Listed are 12 crystals that contain titanium together with their mean nearest-neighbour distance and basal-plane phonon-limited resistivity at 300 K. The numbers come from calculations with r2SCAN, run in the unnamed code. The mean atomic mass column is derived from the formula and is not a computed property.

| crystal | structure | mean nearest-neighbour distance (Å) | basal-plane phonon-limited resistivity at 300 K (μΩ cm) | mean atomic mass (u) |
|---|---|---|---|---|
| TiTaVN3 | P-6 | 2.009 | 41.8 | 53.6 |
| TiAl2W5 | P-4m2 | 2.554 | 96.4 | 127.6 |
| HfTiCN | R3m | 2.203 | 14.9 | 63.1 |
| TiW3N4 | P-6m2 | 2.144 | 29.4 | 81.9 |
| Ti2GaN | R3m | 2.249 | 18.9 | 44.9 |
| Ti2AlN | R-3m | 2.269 | 21.9 | 34.2 |
| TiRu2Ge | P4/mmm | 2.620 | 20.2 | 80.7 |
| Ti3MoN4 | P-6m2 | 2.136 | 49.9 | 36.9 |
| TiTaAlC | P-6m2 | 2.321 | 17.3 | 67.0 |
| Ti2TaW5 | I4/mmm | 2.753 | 12.9 | 149.5 |
| TiGe2 | P6_222 | 2.670 | 18.8 | 64.4 |
| TiPdTe4 | P-3m1 | 2.739 | 73.4 | 110.8 |

In this table the basal-plane phonon-limited resistivity at 300 K and the mean nearest-neighbour distance show no clear relation to each other. The highest basal-plane phonon-limited resistivity at 300 K in the table belongs to TiAl2W5, at 96.4 μΩ cm. At the other end, Ti2TaW5 has the lowest basal-plane phonon-limited resistivity at 300 K, at 12.9 μΩ cm.